Using optB88-vdW in VASP 6.6.1, we calculated the formation energy and density of states near the Fermi level of 9 crystals that contain sulfur, which the table below summarizes. The mean atomic mass is not a calculated result but follows directly from the chemical formula.

| crystal | structure | formation energy (eV/atom) | DOS within 0.2 eV of the Fermi level (states/eV per atom) | mean atomic mass (u) |
|---|---|---|---|---|
| CoNiS3 | R-3 | -0.53 | 0.763 | 43 |
| BaCd2S3 | Cmmm | -1.05 | 0.091 | 76 |
| TiSnS4 | P-6m2 | -0.78 | 0.527 | 49 |
| NiS | NiAs type | -0.43 | 0.693 | 45 |
| Rh3Pb2S2 | R-3m | -0.45 | 0.532 | 112 |
| Co3Pb2S2 | R-3m | -0.30 | 0.649 | 94 |
| NbSnS4 | P-6m2 | -0.71 | 0.672 | 57 |
| TaSnS4 | P-6m2 | -0.71 | 0.551 | 71 |
| SrCd2S3 | Cmmm | -1.01 | 0.143 | 68 |

Of the crystals in the table, CoNiS3 has the highest density of states near the Fermi level (0.763 states/eV per atom) and BaCd2S3 the lowest density of states near the Fermi level (0.091 states/eV per atom). A higher formation energy is, in most cases, accompanied by a higher density of states near the Fermi level. The trend does not hold for Co3Pb2S2 and CoNiS3. Although the formation energy of Co3Pb2S2 is higher (-0.30 eV/atom compared with -0.53 eV/atom), its density of states near the Fermi level is lower, at 0.649 states/eV per atom against 0.763 states/eV per atom.